The formation energy, minimum optical phonon frequency and mean nearest-neighbour distance were calculated for 10 crystals that contain germanium. The method is PET-OMAD-S. The program is UPET 0.3.1. Note on the mean atomic mass: it is taken from the formula. It was not calculated.

| crystal | formation energy (eV/atom) | min. optical phonon at Γ (cm⁻¹) | mean nearest-neighbour distance (Å) | mean atomic mass (u) |
|---|---|---|---|---|
| Si5GeSnC5 (R3) | 0.077 | 140.4 | 1.947 | 32.65 |
| Ge2SnN4 (Imma) | -0.003 | 106.2 | 1.959 | 45.71 |
| HfSiGeN4 (Cm) | -0.816 | 63.8 | 1.877 | 47.89 |
| V6SiGe (P-6m2) | -0.293 | -105.8 | 2.580 | 50.80 |
| ZnCuAgGeS4 (I-4) | -0.425 | 60.5 | 2.297 | 54.71 |
| Si4Ge5Sn (I-4m2) | 0.039 | 45.5 | 2.428 | 59.42 |
| Ge4TeSe2S (C2/m) | -0.190 | -95.2 | 2.760 | 76.02 |
| Ge3Sn5C2 (I-4m2) | 0.480 | 29.9 | 2.431 | 83.55 |
| NbWSiGe (Pmm2) | -0.197 | 84.2 | 2.547 | 94.37 |
| Ag4SiGeSb4 (Amm2) | 0.267 | -41.6 | 2.636 | 101.92 |

- The largest value of the minimum optical phonon frequency is 140.4 cm⁻¹, for Si5GeSnC5. The smallest is -105.8 cm⁻¹, for V6SiGe.
- The minimum optical phonon frequency and the mean nearest-neighbour distance tend to move in opposite directions. A higher minimum optical phonon frequency mostly goes with a smaller mean nearest-neighbour distance.
- Compare Ge2SnN4 and HfSiGeN4. Ge2SnN4 has a higher minimum optical phonon frequency, 106.2 cm⁻¹ against 63.8 cm⁻¹. Yet its mean nearest-neighbour distance is larger, 1.959 Å against 1.877 Å.
- A further exception is NbWSiGe compared with ZnCuAgGeS4. The minimum optical phonon frequency of NbWSiGe is higher, 84.2 cm⁻¹ compared with 60.5 cm⁻¹. Yet its mean nearest-neighbour distance, 2.547 Å, is larger than the 2.297 Å of ZnCuAgGeS4.
- The 4 crystals that contain tin have a mean minimum optical phonon frequency of 80.5 cm⁻¹. The others have a mean of -5.7 cm⁻¹.

In the table, a negative phonon frequency stands for an imaginary frequency. An imaginary frequency means that the structure is not stable in this form.